## Crystals of space group R3m and their mean nearest-neighbour distance and formation energy

The following table contains calculated values: the mean nearest-neighbour distance and formation energy of 7 crystals of space group R3m, obtained with LDA in SIESTA.

| crystal | mean nearest-neighbour distance (Å) | formation energy (eV/atom) |
|---|---|---|
| GeSnBi2S5 | 2.701 | -0.4388 |
| MgSnO2 | 2.054 | -2.0169 |
| CdPbTeS | 2.855 | -0.4624 |
| Zn5Hg2TeS6 | 2.370 | -0.5875 |
| GeSnBi2Te5 | 3.007 | -0.1846 |
| GeSnBi2Se5 | 2.822 | -0.3565 |
| Bi3SbTe6 | 3.079 | -0.1993 |

The highest formation energy is found for GeSnBi2Te5 and the lowest for MgSnO2. On the whole, the crystals with the higher formation energy are also those with the larger mean nearest-neighbour distance. Compare GeSnBi2S5 with CdPbTeS. The formation energy is higher for GeSnBi2S5 (-0.4388 eV/atom, against -0.4624 eV/atom), while the mean nearest-neighbour distance of GeSnBi2S5 is smaller (2.701 Å, against 2.855 Å).

Calculations such as these say nothing about whether each crystal can be made, and some of the crystals exist only on paper.